Computed maximum shift of a host atom, maximum atomic spin moment and density of states near the Fermi level across nickel vacancies

Here we collect 11 nickel vacancies and their maximum shift of a host atom, maximum atomic spin moment and density of states near the Fermi level. Every value was calculated with PBEsol, using the unnamed code.

```
crystal,crystal structure,defect,max. shift of a host atom (Å),max. spin moment of an atom (μB),DOS within 0.4 eV of the Fermi level (states/eV per atom)
MnFeNiPt,P4mm,"Ni vacancy, cell of 31 atoms",0.1,3.4,0.92
Mn2Ni5Pt,P4/mmm,"Ni vacancy (next to 4 Mn and 8 Ni), cell of 31 atoms",0.0,3.2,1.03
MnFe2Ni5,C222,"Ni vacancy (site 1 of 4), cell of 31 atoms",0.1,3.0,1.06
FeCoNi6,P4/mmm,"Ni vacancy (next to 2 Co, 2 Fe and 8 Ni), cell of 31 atoms",0.1,2.8,1.15
FeNi6Pt,P4/mmm,"Ni vacancy (next to 8 Ni and 4 Pt), cell of 31 atoms",0.1,2.8,1.18
Fe7Ni,Cmmm,"Ni vacancy, cell of 31 atoms",0.1,2.5,1.04
CoNiPd,P3m1,"Ni vacancy, cell of 26 atoms",0.0,1.9,1.21
Ni2Pt,Immm,"Ni vacancy, cell of 26 atoms",0.1,0.8,1.44
NiPt3,Cu3Au type,"Ni vacancy, cell of 31 atoms",0.0,0.7,1.43
Th2Ni17,P6_3/mmc,"Ni vacancy (14-fold site), cell of 37 atoms",0.2,0.5,1.36
Ni8Ge,I4/mmm,"Ni vacancy (next to 1 Ge and 11 Ni), cell of 26 atoms",0.1,0.4,1.50
```

- The largest maximum atomic spin moment in the table belongs to the Ni vacancy in MnFeNiPt (3.4 μB), the smallest maximum atomic spin moment to the Ni vacancy in Ni8Ge (0.4 μB).
- There is a rough trend that the maximum atomic spin moment is smaller where the density of states near the Fermi level is higher.
- The Ni vacancy in Ni2Pt and the Ni vacancy in Th2Ni17 do not follow this. The density of states near the Fermi level of the Ni vacancy in Ni2Pt is higher (1.44 states/eV per atom versus 1.36 states/eV per atom), but its maximum atomic spin moment of 0.8 μB is larger than the 0.5 μB of the Ni vacancy in Th2Ni17.
- The mean maximum atomic spin moment is 3.2 μB for the 3 crystals that contain manganese and 1.6 μB for all other crystals in the table.